Each row holds one of 11 crystals that contain copper, together with its mean nearest-neighbour distance and degree of spin polarisation near the Fermi level. The values come from PBEsol calculations run in VASP.

| crystal | structure | mean nearest-neighbour distance (Å) | degree of spin polarisation (%) |
|---|---|---|---|
| TiCuPt | half-Heusler | 2.4915 | 14 |
| GdAl3Cu | I4mm | 2.5139 | 16 |
| CoCuW6 | Pm-3 | 2.5047 | 22 |
| Zn3CuO4 | P3m1 | 1.9566 | 28 |
| Zn4CuO5 | R3m | 1.9598 | 29 |
| CoCu3 | Imm2 | 2.4337 | 47 |
| MnCu3 | Pmmm | 2.5051 | 47 |
| CuWN2 | P6_3/mmc | 2.1150 | 52 |
| ErYCu2 | Heusler | 2.9559 | 62 |
| Co3Cu | P-6m2 | 2.4232 | 65 |
| Co6CuPd | Pmm2 | 2.4314 | 68 |

As far as this table goes, degree of spin polarisation near the Fermi level does not follow mean nearest-neighbour distance in any clear way. The highest degree of spin polarisation near the Fermi level in the table belongs to Co6CuPd, at 68 %, and the lowest to TiCuPt, at 14 %. A close match in mean nearest-neighbour distance does not mean a close match in degree of spin polarisation near the Fermi level. GdAl3Cu has 2.5139 Å and MnCu3 2.5051 Å, yet the degree of spin polarisation near the Fermi level is 16 % for the one and 47 % for the other.